Take 11 crystals that contain nitrogen. Their elastic constant C11 and mean nearest-neighbour distance were worked out with SevenNet-l3i5 in SevenNet, and that is what the table shows.

\begin{tabular}{lrr}
\hline
crystal & C11 (GPa) & mean nearest-neighbour distance (Å) \\
\hline
MgCdPb2N4 (I-4) & 123.84 & 2.16 \\
Ta3Al3N8 (P-6) & 159.56 & 1.88 \\
LaN (rock salt) & 162.40 & 2.65 \\
Y2AlGaN4 (P3m1) & 186.23 & 2.01 \\
Sc2Ga2SbN5 (I-4m2) & 209.83 & 2.07 \\
Ga2CdGeN4 (I-4) & 225.58 & 1.97 \\
NbMoN (P3m1) & 275.01 & 2.13 \\
AlMoN2 (P3m1) & 296.13 & 1.93 \\
HfWCN (P4/mmm) & 380.50 & 2.16 \\
Ti4CrN5 (I4/m) & 423.62 & 2.09 \\
TaAlN2 (P-3m1) & 583.50 & 2.10 \\
\hline
\end{tabular}

Of all the crystals here, the mean nearest-neighbour distance is largest for LaN (2.65 Å) and smallest for Ta3Al3N8 (1.88 Å). Sorting by elastic constant C11 leaves the mean nearest-neighbour distances scattered, so for this set there is no clear link between them. For Ta3Al3N8 and LaN the elastic constant C11 barely differs (159.56 GPa, 162.40 GPa), whereas the mean nearest-neighbour distance clearly does (1.88 Å, 2.65 Å).